**The mean nearest-neighbour distance and formation energy of crystals of space group P3m1**

The table below lists the mean nearest-neighbour distance and formation energy of 11 crystals of space group P3m1, all calculated with rev-vdW-DF2 in VASP.

```
crystal	mean nearest-neighbour distance (Å)	formation energy (eV/atom)
ZrSi2SnC2	2.109	0.057
Hf2Si6Ge3C5	2.054	0.053
TiSeS	2.461	-1.319
MoSnSe3S	2.636	-0.328
RuBiCl	2.611	0.086
CdSiAsCl	2.534	-0.009
SnC	2.066	1.183
TiMo3Te3S5	2.542	-0.743
ZrPbS4	2.634	-0.891
Ge2Sn2Pb3C3	2.393	0.945
ZrZnGe2O5	2.035	-1.853
```

Within this set, the formation energy and the mean nearest-neighbour distance do not follow each other in any clear way. The mean nearest-neighbour distance spans from 2.035 Å for ZrZnGe2O5 up to 2.636 Å for MoSnSe3S.